Results for crystals of space group Pmm2: formation energy, effective hole mass and minimum direct gap

For 16 crystals of space group Pmm2, I calculated the formation energy, effective hole mass and minimum direct gap with PBEsol, using GPAW. The values are collected below. The mean atomic mass is not a result of the calculations. It follows directly from the formula.

| crystal | formation energy (eV/atom) | mean atomic mass (u) | hole mass (mₑ) | minimum direct gap (eV) |
|---|---|---|---|---|
| CsGeI2Br | −1.12 | 107.85 | 0.07 | 0.524 |
| Cd8Te7Se | −0.40 | 116.97 | 0.14 | 0.546 |
| Al3GaSbAs3 | −0.30 | 62.15 | 0.17 | 0.807 |
| Si11Ge | 0.01 | 31.80 | 0.21 | 0.548 |
| Zn8Te7Se | −0.43 | 93.45 | 0.21 | 1.029 |
| B4SbAsP2 | −0.06 | 37.73 | 0.26 | 0.759 |
| SrTiSeO2 | −2.40 | 49.29 | 0.33 | 1.196 |
| CaZrTiPbO6 | −2.83 | 48.24 | 0.53 | 3.007 |
| BaTi2PbO6 | −2.77 | 53.63 | 0.60 | 2.112 |
| Si3PbC4 | 0.27 | 42.44 | 0.66 | 1.140 |
| ZrTiGePbO6 | −2.38 | 51.49 | 0.68 | 2.683 |
| SrHf2SnO6 | −2.94 | 65.93 | 0.71 | 2.994 |
| Ba3Ti2SnO9 | −2.89 | 51.36 | 1.13 | 2.709 |
| ZrTi2SnO8 | −2.76 | 36.14 | 1.13 | 2.363 |
| AlGaTeS2 | −0.71 | 57.69 | 1.69 | 2.271 |
| HfTi2SiO8 | −3.03 | 35.86 | 1.87 | 2.029 |

Crystals with a larger minimum direct gap tend to have a larger effective hole mass as well, although the trend is not strict. An exception is CaZrTiPbO6: its minimum direct gap (3.007 eV) is larger than that of HfTi2SiO8 (2.029 eV), yet its effective hole mass (0.53 mₑ) is smaller than that of HfTi2SiO8 (1.87 mₑ).

A mean effective hole mass of 0.23 mₑ is found for the 3 crystals that contain selenium, compared with 0.75 mₑ for the remainder. CsGeI2Br shows the smallest effective hole mass (0.07 mₑ), and HfTi2SiO8 the largest (1.87 mₑ).